This entry holds the minimum direct gaps of 10 crystals that contain gallium, as calculated with LDA in CP2K 2026.2. The crystal structures had been relaxed with PBEsol before these calculations. The mean atomic mass is fixed by the formula and is not an output of the calculations.

| crystal | minimum direct gap (eV) | mean atomic mass (u) |
|---|---|---|
| Al2GaB2N5 (Cm) | 3.03 | 21.5 |
| GaHO2 (Pnma) | 3.56 | 25.7 |
| GaAlN2 (Pmn2_1) | 2.95 | 31.2 |
| Al2GaInN4 (P3m1) | 1.01 | 36.8 |
| Ga4CdSnO8 (F-43m) | 1.42 | 45.6 |
| ScGaIn2N4 (R-3m) | 1.29 | 50.0 |
| Y3Sc2GaN6 (Cm) | 0.77 | 42.5 |
| AlGaHgO4 (R3m) | 0.47 | 51.6 |
| Sc4GaInN6 (C2/m) | 1.46 | 37.4 |
| AlGa2As3 (P3m1) | 0.53 | 65.2 |

The largest minimum direct gap in the table belongs to GaHO2 (3.56 eV), the smallest to AlGaHgO4 (0.47 eV). Crystals with a larger minimum direct gap tend to have a lower mean atomic mass, though not in every case. Compare Ga4CdSnO8 and Al2GaInN4: minimum direct gap 1.42 eV and 1.01 eV, mean atomic mass 45.6 u and 36.8 u. Here the crystal with the larger minimum direct gap has the higher mean atomic mass, against the trend. ScGaIn2N4 likewise does not follow the pattern when set beside Y3Sc2GaN6. With 1.29 eV against 0.77 eV, its minimum direct gap is larger, while its mean atomic mass is higher: 50.0 u for ScGaIn2N4 and 42.5 u for Y3Sc2GaN6.